The volume per atom and elastic constant C12 of crystals of space group Pm-3m

Calculations with PET-OMat-S in UPET yield the volume per atom and elastic constant C12 for 8 crystals of space group Pm-3m. These values make up the table.

```
crystal	volume per atom (Å³)	C12 (GPa)
CdSn3S4	24.03	23
LuSc3N	19.90	68
Hf4C3N	12.31	108
Hf3NbC4	12.22	105
Hf3SiN4	11.53	99
Nb4C3N	11.34	137
Fe4N	10.82	90
EuB6	10.28	15
```

The elastic constant C12 is highest for Nb4C3N (137 GPa). It is lowest for EuB6 (15 GPa). In these data, the elastic constant C12 and the volume per atom appear unrelated. The 3 crystals that contain carbon have a mean elastic constant C12 of 117 GPa. The others average 59 GPa.